**Minimum direct gaps of crystals of four elements, calculated values**

The following table reports calculated minimum direct gaps for 11 crystals of four elements. The calculations were made with PBEsol, and CP2K 2026.2 was used throughout. The crystal structures had previously been relaxed with r2SCAN, and these calculations were made on the relaxed structures. It should be understood that the mean atomic mass follows from the formula and is not a calculated result.

| crystal | structure | minimum direct gap (eV) | mean atomic mass (u) |
|---|---|---|---|
| Ti2NiPtGe2 | P-4m2 | 0.688 | 82.5 |
| MgZnCd2Se4 | Amm2 | 0.858 | 78.8 |
| MgIn4HgS8 | F-43m | 0.900 | 67.2 |
| MgZn3Cd2O6 | Cm | 0.398 | 45.1 |
| ZrHfSiO6 | P3m1 | 2.427 | 43.8 |
| YMg2TaO6 | P4/mmm | 0.436 | 41.4 |
| Y4HfTi3O14 | R-3m | 2.996 | 41.0 |
| LaScAl2O6 | Imm2 | 3.636 | 33.4 |
| Ca2ZrTiO6 | P4/mmm | 2.439 | 31.5 |
| Li4HfCO6 | C2 | 4.395 | 26.2 |
| TiSi2GeO8 | Immm | 1.579 | 25.4 |

The minimum direct gap ranges from 0.398 eV for MgZn3Cd2O6 to 4.395 eV for Li4HfCO6. As a rule, the mean atomic mass and the minimum direct gap move in opposite directions in this table, although individual crystals may depart from this. An exception is found in MgIn4HgS8 and YMg2TaO6. The mean atomic mass of MgIn4HgS8 is higher (67.2 u against 41.4 u), but its minimum direct gap, at 0.900 eV, is larger than that of YMg2TaO6, at 0.436 eV. The same irregularity appears in the comparison of Y4HfTi3O14 with TiSi2GeO8. Here the mean atomic mass of Y4HfTi3O14 (41.0 u) is higher than that of TiSi2GeO8 (25.4 u), and yet the minimum direct gap of Y4HfTi3O14 is larger, 2.996 eV against 1.579 eV.